# Values of ionisation energy and electron affinity across sheets that contain bromine

What follows are 11 sheets that contain bromine with their ionisation energy and electron affinity. Every value comes from our own r2SCAN+D3(BJ) calculations in GPAW.

```json
[
  {"crystal": "ZnCdBr2Cl2", "form": "single layer", "ionisation energy (eV)": 7.57, "electron affinity (eV)": 3.3},
  {"crystal": "SbBr3", "form": "4 layers", "ionisation energy (eV)": 6.87, "electron affinity (eV)": 3.9},
  {"crystal": "AuBr", "form": "3 layers", "ionisation energy (eV)": 5.58, "electron affinity (eV)": 3.7},
  {"crystal": "CdGeBr6", "form": "2 layers", "ionisation energy (eV)": 7.24, "electron affinity (eV)": 5.4},
  {"crystal": "NbS2Br2", "form": "single layer", "ionisation energy (eV)": 5.90, "electron affinity (eV)": 4.0},
  {"crystal": "ZrBrN", "form": "3 layers", "ionisation energy (eV)": 6.70, "electron affinity (eV)": 4.5},
  {"crystal": "InBr3", "form": "2 layers", "ionisation energy (eV)": 7.59, "electron affinity (eV)": 4.2},
  {"crystal": "ZrPbBr6", "form": "3 layers", "ionisation energy (eV)": 7.19, "electron affinity (eV)": 4.2},
  {"crystal": "BiBr3", "form": "2 layers", "ionisation energy (eV)": 7.36, "electron affinity (eV)": 4.1},
  {"crystal": "MoTe4Br", "form": "single layer", "ionisation energy (eV)": 5.35, "electron affinity (eV)": 4.1},
  {"crystal": "CdBr2", "form": "5 layers", "ionisation energy (eV)": 7.56, "electron affinity (eV)": 4.0}
]
```

Plotting the ionisation energy against the electron affinity for this set gives no clear pattern. The electron affinity ranges from 3.3 eV for ZnCdBr2Cl2 up to 5.4 eV for CdGeBr6.